**Band gaps of crystals of space group C2/m that contain sulfur**

Calculations with PBEsol in VASP 6.6.1 give the band gaps of the 11 crystals of space group C2/m that contain sulfur shown in the table. Note on the columns: the mean atomic mass is obtained from the formula, not from the calculations.

| crystal | mean atomic mass (u) | band gap (eV) |
|---|---|---|
| Ba3Nb4Pb3S16 | 74 | 1.487 |
| ZrHfSn2S8 | 64 | 0.343 |
| Pb7Se5S2 | 136 | 0.164 |
| Ca3Nb4Pb3S16 | 63 | 1.339 |
| Sr3Nb4Pb3S16 | 68 | 1.518 |
| Rb2GeS3 | 57 | 2.174 |
| Mg3Te2S | 60 | 0.346 |
| CsK2La3S6 | 68 | 2.488 |
| Ta2SO4 | 65 | 0.000 |
| TiAgS2 | 55 | 0.000 |
| Sb4Te3S3 | 97 | 0.000 |

The series Ca3Nb4Pb3S16 1.339 eV, Sr3Nb4Pb3S16 1.518 eV, Ba3Nb4Pb3S16 1.487 eV varies only one element down a group of the periodic table. The band gap does not move consistently in either direction. Plotting the band gap against the mean atomic mass for these entries gives no recognizable trend. ZrHfSn2S8 and Ca3Nb4Pb3S16 have nearly the same mean atomic mass, 64 u and 63 u, but clearly different band gaps: 0.343 eV and 1.339 eV.